**The electron affinity and ionisation energy of films with (100) faces**

Listed below are 7 films with (100) faces together with their electron affinity and ionisation energy, as calculated with r2SCAN+rVV10 using VASP 6.6.1. The structures were taken from an earlier relaxation with PBE.

```
crystal       crystal structure                     film  electron affinity (eV)  ionisation energy (eV)
SnO2(100)                     –    7 Å, O at the surface                    6.47                   8.393
TiO2(100)                     –    9 Å, O at the surface                    5.30                   8.090
Hf2SeO3(100)                  –  10 Å, Se at the surface                    5.02                   5.602
GaBP2(100)                P-4m2                   12.3 Å                    4.84                   4.897
NbVO4(100)                 Imm2                    8.0 Å                    4.47                   4.740
HfO2(100)                     –   10 Å, O at the surface                    3.40                   8.086
YScN2(100)                    –    8 Å, Y at the surface                    2.70                   2.883
```

With 8.393 eV, the ionisation energy of SnO2(100) is the highest in the table. That of YScN2(100), 2.883 eV, is the lowest. The table shows a tendency for the ionisation energy to be higher in crystals whose electron affinity is larger. The trend does not hold for GaBP2(100) and HfO2(100). Although the electron affinity of GaBP2(100) is larger, at 4.84 eV compared with 3.40 eV, its ionisation energy is lower: 4.897 eV against 8.086 eV.